We calculated the basal-plane thermal expansion coefficient at 300 K and shear modulus of 7 crystals that contain boron with PBEsol in Quantum ESPRESSO. The table gives the values.

| crystal | basal-plane thermal expansion coefficient at 300 K (×10⁻⁶/K) | shear modulus (GPa) |
|---|---|---|
| InB2N3 (P3m1) | 10 | 110.4 |
| GaBAs2 (R3m) | 7 | 64.7 |
| AlBAs2 (R3m) | 6 | 59.9 |
| MgB2 (P6/mmm) | 6 | 124.4 |
| YB2 (P6/mmm) | 5 | 161.0 |
| ZrB2 (P6/mmm) | 4 | 243.3 |
| BP (wurtzite) | 3 | 163.7 |

The highest shear modulus in the table was found for ZrB2 (243.3 GPa), the lowest shear modulus for AlBAs2 (59.9 GPa). A higher shear modulus tended to go with a smaller basal-plane thermal expansion coefficient at 300 K in this set. Comparing InB2N3 with AlBAs2 went against the tendency: the shear modulus of InB2N3 was higher (110.4 GPa against 59.9 GPa), yet its basal-plane thermal expansion coefficient at 300 K was larger (10 ×10⁻⁶/K against 6 ×10⁻⁶/K).